For 13 crystals that contain silicon we have calculated the volume per atom and density with SCAN, and the runs were done in VASP. The results are tabulated below. No calculation was needed for the mean atomic mass, which is fixed by the formula.

\begin{tabular}{lrrr}
\hline
crystal & volume per atom (Å³) & density (g/cm³) & mean atomic mass (u) \\
\hline
CoPtSiGe (P4mm) & 13.3 & 11.1 & 89 \\
Ru6SiGe2 (P-6) & 13.8 & 10.4 & 87 \\
W2MoSi4Ge2 (Fmm2) & 13.8 & 9.6 & 80 \\
SiGe5Sn2 (Pm) & 25.3 & 5.2 & 79 \\
V2NiIrSi2 (R3m) & 14.4 & 7.9 & 68 \\
SiGeSn2Se4S4 (C2) & 27.7 & 3.9 & 65 \\
Si4Ge5Sn (I-4m2) & 22.6 & 4.4 & 59 \\
Si3Ge (P-3m1) & 20.6 & 3.2 & 39 \\
CoNi2Si6 (P-3m1) & 12.6 & 5.0 & 38 \\
Ca3SiO (Pm-3m) & 20.7 & 2.6 & 33 \\
Si3SnO8 (Cmmm) & 8.8 & 5.2 & 28 \\
Al2Si (CdI2 type) & 15.3 & 3.0 & 27 \\
Si3C (P-3m1) & 14.7 & 2.7 & 24 \\
\hline
\end{tabular}

Of the crystals listed, CoPtSiGe has the highest density, at 11.1 g/cm³, whilst Ca3SiO has the lowest, at 2.6 g/cm³. Taken across the table, the crystals with the higher density mostly show the higher mean atomic mass too. Compare Si3SnO8 and SiGeSn2Se4S4. Although Si3SnO8 has the higher density (5.2 g/cm³, with 3.9 g/cm³ for SiGeSn2Se4S4), its mean atomic mass is lower, at 28 u against 65 u. Volume per atom explains it: 27.7 Å³ for SiGeSn2Se4S4 and 8.8 Å³ for Si3SnO8. That difference outweighs the heavier atoms of SiGeSn2Se4S4, so SiGeSn2Se4S4 ends up the less dense of the two.